A table of calculated formation energy, density and mean nearest-neighbour distance for crystals of space group Cm that contain nitrogen

Calculations with PBE in VASP 6.6.1 gave the formation energy, density and mean nearest-neighbour distance for 15 crystals of space group Cm that contain nitrogen, which are tabulated below.

| crystal | formation energy (eV/atom) | density (g/cm³) | mean nearest-neighbour distance (Å) |
|---|---|---|---|
| HfSiN2O | -1.794 | 5.77 | 1.779 |
| ZrSiN2O | -1.726 | 3.72 | 1.787 |
| GaAl3N4 | -1.171 | 3.93 | 1.909 |
| Ti4SN4O | -1.549 | 2.86 | 1.923 |
| ScAl3Ga2N6 | -1.091 | 4.16 | 1.932 |
| Al2Ga3SbN6 | -0.449 | 5.26 | 1.951 |
| YAlGa4N6 | -0.752 | 5.30 | 1.957 |
| Ga3Sb3As2N4 | 0.257 | 5.81 | 2.113 |
| Al2In4P3N3 | -0.170 | 4.77 | 2.143 |
| WMo2N3 | -0.348 | 11.41 | 2.172 |
| HfTiCN | -1.354 | 9.44 | 2.176 |
| AlIn2As2N | -0.228 | 5.24 | 2.208 |
| ZrHf5C3N3 | -1.438 | 12.05 | 2.285 |
| ZrHf5C5N | -1.162 | 11.71 | 2.303 |
| YScN2 | -1.771 | 5.11 | 2.310 |

The calculations placed Ga3Sb3As2N4 at the top of the range in formation energy, with 0.257 eV/atom, and HfSiN2O at the bottom, with -1.794 eV/atom. The values gave no indication of a clear link between the mean nearest-neighbour distance and the formation energy. Averaged over the 3 crystals that contain oxygen, the formation energy was -1.690 eV/atom. The remaining crystals averaged -0.806 eV/atom. A close match in mean nearest-neighbour distance between WMo2N3 (2.172 Å) and HfTiCN (2.176 Å) was not reflected in the formation energy, which was -0.348 eV/atom and -1.354 eV/atom, respectively.